Results for films that contain hafnium: ionisation energy and surface energy

Using GPAW at the PBE level, the ionisation energy and surface energy were computed for 10 films that contain hafnium, and the table below reports them.

```json
[
  {"crystal": "HfSnO4(010)", "crystal structure": "Pnc2", "film": "4.9 Å", "ionisation energy (eV)": 7.62, "surface energy (J/m²)": 1.65},
  {"crystal": "HfPtSi(110)", "crystal structure": "half-Heusler", "film": "4.3 Å", "ionisation energy (eV)": 4.01, "surface energy (J/m²)": 1.92},
  {"crystal": "HfTi2Si3C6(010)", "crystal structure": "Cm", "film": "14.5 Å", "ionisation energy (eV)": 4.19, "surface energy (J/m²)": 1.69},
  {"crystal": "MgHfN2(110)", "crystal structure": "I-42d", "film": "6.9 Å", "ionisation energy (eV)": 3.81, "surface energy (J/m²)": 1.75},
  {"crystal": "HfGeO4(010)", "crystal structure": "Cmmm", "film": "13.4 Å", "ionisation energy (eV)": 7.32, "surface energy (J/m²)": 1.04},
  {"crystal": "HfNF(100)", "crystal structure": "Pmn2_1", "film": "6.6 Å", "ionisation energy (eV)": 4.87, "surface energy (J/m²)": 1.54},
  {"crystal": "SrHfO3(100)", "crystal structure": "I4/mcm", "film": "5.8 Å", "ionisation energy (eV)": 5.28, "surface energy (J/m²)": 1.04},
  {"crystal": "HfPtSe2S2(110)", "crystal structure": "Imm2", "film": "15.8 Å", "ionisation energy (eV)": 5.60, "surface energy (J/m²)": 0.45},
  {"crystal": "HfVO4(010)", "crystal structure": "Pc", "film": "9.9 Å", "ionisation energy (eV)": 4.68, "surface energy (J/m²)": 1.22},
  {"crystal": "HfTiS4(010)", "crystal structure": "Pc", "film": "12.4 Å", "ionisation energy (eV)": 6.19, "surface energy (J/m²)": 0.74}
]
```

Among all entries, HfSnO4(010) shows the highest ionisation energy and MgHfN2(110) the lowest ionisation energy, with values of 7.62 eV and 3.81 eV respectively. For most pairs of crystals in the table, the one whose surface energy is higher has the lower ionisation energy. The tendency does not hold for HfSnO4(010) and SrHfO3(100). Here the crystal with the higher surface energy is HfSnO4(010) (1.65 J/m² against 1.04 J/m²), but the ionisation energy of HfSnO4(010) (7.62 eV) is higher than that of SrHfO3(100) (5.28 eV). The comparison of HfGeO4(010) with HfPtSe2S2(110) gives another exception. Although the surface energy of HfGeO4(010) is higher at 1.04 J/m², against 0.45 J/m² for HfPtSe2S2(110), its ionisation energy of 7.32 eV is higher than the 5.60 eV found for HfPtSe2S2(110). If the crystals that contain oxygen are taken separately, their 4 values of ionisation energy average 6.22 eV, whereas the others average 4.78 eV.